Here are 6 crystals of space group P4mm that contain nitrogen with their band gaps. The values come from PBEsol calculations run in FLEUR MaX-R8.1. Structures: relaxed earlier with PBE, then used as they were. Mean atomic mass comes from the formula alone, not from the calculations.

| crystal | mean atomic mass (u) | band gap (eV) |
|---|---|---|
| Zr2CN | 52.1 | 0.00 |
| Cd2Ni3Pd3N2 | 74.8 | 0.00 |
| Zn2Ni3Pd3N2 | 65.4 | 0.00 |
| YSc2GaN4 | 38.1 | 0.32 |
| YSc2AlN4 | 32.7 | 0.36 |
| YSc2InN4 | 43.7 | 0.37 |

Going down the group in YSc2AlN4 0.36 eV, YSc2GaN4 0.32 eV, YSc2InN4 0.37 eV, the band gap doesn't move in one direction all the way. As a rule, though with exceptions, the mean atomic mass is lower where the band gap is larger. Compare YSc2InN4 and YSc2GaN4: YSc2InN4 has a band gap of 0.37 eV and YSc2GaN4 one of 0.32 eV, so YSc2InN4 has the larger band gap. Its mean atomic mass is higher, though: 43.7 u for YSc2InN4, 38.1 u for YSc2GaN4. For the 3 crystals that contain yttrium, the band gap averages 0.35 eV. The others average 0.00 eV.

With PBEsol, calculated band gaps are typically on the small side compared with measurement.